### Data on crystals that contain strontium: volume per atom and density

Listed here are 11 crystals that contain strontium together with their volume per atom and density, which were computed with PBEsol using VASP 6.6.1. The mean atomic mass listed in the table is not a result of the calculations but follows directly from the chemical formula.

```
crystal        structure  volume per atom (Å³)  mean atomic mass (u)  density (g/cm³)
SrBi3         Cu3Au type                 31.03                   179            9.560
SrCd3              Fm-3m                 24.51                   106            7.196
Sr2PbSe3           P-4m2                 28.29                   103            6.059
Sr2PbSe3           P-3m1                 29.52                   103            5.807
RbSr3              Fm-3m                 57.98                    87            2.494
Sr3Zn         Cu3Au type                 38.67                    82            3.524
SrGe2Se3            P3m1                 29.77                    78            4.367
Sr3Mg         Cu3Au type                 43.13                    72            2.764
SrCa                R-3m                 46.26                    64            2.292
Ba5Sr3Ti8O24          P2                 12.34                    43            5.774
SrMg3O4             P4mm                 11.81                    28            3.946
```

Among the entries, SrBi3 has the highest density at 9.560 g/cm³, while SrCa has the lowest, at 2.292 g/cm³. There is a general tendency for the mean atomic mass to be higher in crystals whose density is higher. Ba5Sr3Ti8O24 and RbSr3 go against this: Ba5Sr3Ti8O24 has the higher density of the two (5.774 g/cm³ against 2.494 g/cm³), yet its mean atomic mass is lower (43 u against 87 u). The lower density of RbSr3 compared with Ba5Sr3Ti8O24, despite its heavier atoms, follows from the space those atoms occupy: the volume per atom is 57.98 Å³ for RbSr3 and 12.34 Å³ for Ba5Sr3Ti8O24. Since density is mean atomic mass over volume per atom, the extra room outweighs the extra mass.